Listed here are 8 crystals that contain phosphorus together with their volume per atom, minimum optical phonon frequency and maximum zone-centre phonon frequency without LO shift, each value having been calculated at the PET-OMAD-S level in UPET 0.3.1.

\begin{tabular}{lrrrr}
\hline
crystal & structure & volume per atom (Å³) & min. optical phonon at Γ (cm⁻¹) & max. phonon at Γ, no LO shift (cm⁻¹) \\
\hline
AlIn3As2P2 & Pmm2 & 25.4 & 51 & 377.4 \\
Ga2PN & P4/mmm & 13.2 & -240 & 402.8 \\
Al2GaInBP5 & R3m & 19.5 & 46 & 700.8 \\
Al2Ga3Sb3P2 & R3m & 25.0 & 33 & 413.2 \\
SrCaCd4P4 & C2/m & 22.4 & 55 & 288.5 \\
In6AsP5 & Cm & 25.9 & 50 & 328.9 \\
Na2InCuP2 & P-4m2 & 19.5 & 75 & 296.1 \\
LiCu4As2P & P4/mmm & 18.7 & -82 & 545.7 \\
\hline
\end{tabular}

A higher minimum optical phonon frequency is usually accompanied by a lower maximum zone-centre phonon frequency without LO shift in this table. Not every pair follows the trend. Al2GaInBP5, whose minimum optical phonon frequency is higher than that of Ga2PN (46 cm⁻¹ versus -240 cm⁻¹), has a maximum zone-centre phonon frequency without LO shift of 700.8 cm⁻¹, which is higher than the 402.8 cm⁻¹ found for Ga2PN. The minimum optical phonon frequency is highest for Na2InCuP2, with 75 cm⁻¹, and lowest for Ga2PN, with -240 cm⁻¹. In the table of phonon frequencies, a negative value denotes an imaginary frequency, which indicates that the structure is not stable in the form given.